This table lists 16 crystals that contain copper. For each one it gives the band gap and effective electron mass. All values were calculated with PBE in CP2K. Structures first, then these numbers. The structures were relaxed with PBEsol.

```
crystal,structure,band gap (eV),electron mass (mₑ)
AlCuBrN,I2_12_12_1,0.38,0.29
K4CuAgP2,C2/m,1.18,0.37
Cu2GeO2,C2/c,0.89,0.48
AlInCu2O4,R-3m,0.60,0.54
AlGaCu2O4,P-3m1,1.24,0.55
AlIn2Cu3O6,P-3m1,0.33,0.57
LiTa2CuO6,R32,0.91,0.63
LiAl4Cu3O8,C2,1.17,0.64
ScAlCu2O4,P312,2.15,0.66
CsY2CuS4,Cmcm,0.96,0.68
RbY2CuS4,Cmcm,0.91,0.71
NaTiCuN2,P-4m2,1.16,0.86
Cu2SeSO8,Amm2,0.50,0.91
Y3CuTeSeS3,P-6,1.64,0.98
Ta3CuO8,Pmmn,0.37,1.50
K3Cr2CuO8,P-3m1,1.10,2.28
```

For the effective electron mass, the two ends are K3Cr2CuO8 at 2.28 mₑ and AlCuBrN at 0.29 mₑ. What about the band gap and the effective electron mass? In this table I don't see a clear link between them.